# Table of defect formation energy and maximum shift of a host atom for aluminium vacancies

For 19 aluminium vacancies, the defect formation energy and maximum shift of a host atom were calculated with SevenNet-l3i5, using SevenNet, and the results are collected in the table.

| crystal | crystal structure | defect | defect formation energy (eV) | max. shift of a host atom (Å) |
|---|---|---|---|---|
| Al5Ni2 | P6_3/mmc | Al vacancy (next to 6 Al and 6 Ni), cell of 27 atoms | -0.3 | 0.21 |
| Al4Ga | C2/m | Al vacancy (next to 9 Al and 3 Ga), cell of 34 atoms | 0.3 | 0.27 |
| Al6Cu | C2/m | Al vacancy (next to 11 Al and 1 Cu), cell of 27 atoms | 0.3 | 0.31 |
| ScAl2 | cubic Laves | Al vacancy, cell of 23 atoms | 0.7 | 0.11 |
| CaAl2 | cubic Laves | Al vacancy, cell of 23 atoms | 1.0 | 0.05 |
| InAlSb2 | R3m | Al vacancy, cell of 27 atoms | 1.1 | 0.39 |
| AlBAs2 | I2_12_12_1 | Al vacancy (site 2 of 2), cell of 31 atoms | 1.7 | 0.26 |
| TiAlGa | I4_1md | Al vacancy (next to 2 Al, 4 Ga and 6 Ti), cell of 23 atoms | 1.8 | 0.09 |
| AlCu3 | Fm-3m | Al vacancy, cell of 31 atoms | 2.0 | 0.13 |
| Al4As3P | Pmm2 | Al vacancy (next to 4 As), −2.4% biaxial strain in the (001) plane, cell of 31 atoms | 2.2 | 0.28 |
| Al3Ga3As5N | Pmm2 | Al vacancy (site 3 of 3), cell of 23 atoms | 2.5 | 0.32 |
| Al2In2As3P | R3m | Al vacancy (next to 1 As and 3 P), cell of 31 atoms | 2.8 | 2.09 |
| AlF3 | Cmcm | Al vacancy (site 2 of 2), cell of 23 atoms | 2.9 | 0.22 |
| TiAlCo2 | P4/mmm | Al vacancy, cell of 31 atoms | 3.0 | 0.09 |
| AlIn2AsP2 | Imm2 | Al vacancy, cell of 29 atoms | 3.2 | 0.20 |
| Al2AsP | R3m | Al vacancy (next to 1 As and 3 P), cell of 27 atoms | 3.2 | 0.29 |
| Al4InP5 | R3m | Al vacancy (site 1 of 4), cell of 29 atoms | 3.9 | 0.29 |
| AlIn2P3 | P3m1 | Al vacancy, cell of 23 atoms | 3.9 | 0.20 |
| Al3In3AsP5 | P3m1 | Al vacancy (site 2 of 3), cell of 35 atoms | 4.0 | 0.36 |

For this set of crystals, knowing the maximum shift of a host atom says little about the defect formation energy. Splitting the table into the 6 crystals that contain indium and the rest gives mean maximum shift of a host atom values of 0.59 Å and 0.20 Å. Of all crystals in the table, the Al vacancy in Al2In2As3P has the largest maximum shift of a host atom, at 2.09 Å, and the Al vacancy in CaAl2 the smallest, at 0.05 Å. The defects are neutral, and their energies are for atoms exchanged with the pure elements.